Calculations with PET-OMAD-S in UPET 0.3.1 were made for 15 oxygen vacancies, and the outward shift of the neighbours and maximum shift of a host atom obtained from them are listed below.

```
crystal	crystal structure	defect	mean outward shift of neighbours (Å)	max. shift of a host atom (Å)
BaMo2Se2O11	Cmc2_1	O vacancy (site 2 of 6), cell of 31 atoms	0.305	0.4
SrW4O12	Im-3m	O vacancy, cell of 33 atoms	0.057	0.1
Ta2O5	Cmmm	O vacancy (site 2 of 3), cell of 27 atoms	0.013	0.1
HfO2	P2_1/c	O vacancy (4-fold site), cell of 23 atoms	-0.005	0.1
Al3NO3	R-3m	O vacancy, cell of 27 atoms	-0.044	0.1
ZrO2	P4_2/nmc	O vacancy, cell of 23 atoms	-0.046	0.1
SrSb2O6	P-31m	O vacancy, cell of 26 atoms	-0.082	0.2
HfWO4	P4/mmm	O vacancy, cell of 23 atoms	-0.094	0.5
TaWO4	P-42_1m	O vacancy (next to 2 Ta and 1 W), cell of 23 atoms	-0.148	0.3
SnO2	P3_221	O vacancy, cell of 26 atoms	-0.251	0.3
ZnCdW2O8	P2	O vacancy (site 2 of 4), cell of 23 atoms	-0.271	1.1
CaSiO3	P-1	O vacancy (site 1 of 9), cell of 29 atoms	-0.278	0.3
SiO2	P6_322	O vacancy (site 2 of 2), cell of 35 atoms	-0.366	0.4
IrWO4	Cmmm	O vacancy (next to 2 Ir and 1 W), cell of 23 atoms	-0.442	0.7
AlHO2	–	O vacancy (3-fold site), sheet, cell of 31 atoms	-1.041	1.0
```

Of all the crystals listed, the O vacancy in BaMo2Se2O11 had the largest outward shift of the neighbours and the O vacancy in AlHO2 the smallest. Where the outward shift of the neighbours was larger, the maximum shift of a host atom was mostly smaller. This did not hold for the O vacancy in BaMo2Se2O11 and the O vacancy in ZrO2. The outward shift of the neighbours of the O vacancy in BaMo2Se2O11 was larger (0.305 Å against −0.046 Å), while its maximum shift of a host atom was larger (0.4 Å against 0.1 Å).